**Density, volume per atom and formation energy computed for a set of crystals that contain gallium**

Below are the density, volume per atom and formation energy of 11 crystals that contain gallium. They were calculated with MACE 0.3.16, using MACE-MPA-0+D3(BJ).

| crystal | structure | density (g/cm³) | volume per atom (Å³) | formation energy (eV/atom) |
|---|---|---|---|---|
| Ga2Ge4O11 | P-1 | 4.0 | 14.78 | -1.8502 |
| Al2GaBN4 | Pm | 4.2 | 9.46 | -1.0547 |
| Ga2TeS2 | I4_1md | 4.3 | 25.68 | -0.6241 |
| Ga3InP4 | R3m | 4.3 | 21.64 | -0.3253 |
| AlGaBN3 | Cm | 4.5 | 9.20 | -0.6491 |
| Al2GaInO6 | P-6m2 | 5.0 | 11.03 | -2.2117 |
| Ga5SbAs4 | R3m | 5.3 | 23.92 | -0.2565 |
| AlGa5N6 | R3 | 5.6 | 11.26 | -0.7895 |
| YGaO3 | R-3c | 6.2 | 11.16 | -2.8944 |
| Ga2HgTe4 | I-4 | 6.4 | 31.70 | -0.2623 |
| GaIn2BiO6 | R3 | 7.9 | 12.76 | -1.7483 |

GaIn2BiO6 had the highest density in the table (7.9 g/cm³), and Ga2Ge4O11 had the lowest density (4.0 g/cm³). No clear relation between volume per atom and density was seen in this table. The density of each crystal followed from its mean atomic mass in u divided by its volume per atom in Å³, times 1.6605 for a result in g/cm³.